**Computed elastic constant C11, elastic constant C12 and Young's modulus for a set of crystals of three elements**

The table lists 12 crystals of three elements with their elastic constant C11, elastic constant C12 and Young's modulus, calculated with optB86b-vdW in VASP 6.6.1.

| crystal | C11 (GPa) | C12 (GPa) | Young's modulus (GPa) |
|---|---|---|---|
| TaMoC2 (P4/mmm) | 602 | 293.7 | 504.68 |
| ZrTaC2 (P4/mmm) | 532 | 190.0 | 494.70 |
| Al2RhOs (Heusler) | 388 | 143.1 | 318.48 |
| Sc2AlN3 (P-3m1) | 442 | 122.7 | 377.02 |
| Al4PN3 (P-43m) | 224 | 117.8 | 214.82 |
| LiAl2Rh (Heusler) | 161 | 104.7 | 155.90 |
| YScN2 (P4/mmm) | 367 | 91.5 | 333.17 |
| BaSnO3 (cubic perovskite) | 276 | 80.7 | 235.43 |
| GaAgSe2 (P-4m2) | 83 | 30.1 | 42.81 |
| Ca3SnO (Pm-3m) | 120 | 29.7 | 118.23 |
| Sr3SnO (Pm-3m) | 98 | 23.9 | 92.94 |
| HgGeS (P3m1) | 53 | 15.2 | 17.47 |

The Young's modulus ranges from 17.47 GPa for HgGeS to 504.68 GPa for TaMoC2. Crystals with a higher elastic constant C11 mostly have a higher Young's modulus as well. An exception is Al2RhOs: its elastic constant C11 is higher than that of YScN2 (388 GPa against 367 GPa), yet its Young's modulus is lower (318.48 GPa against 333.17 GPa).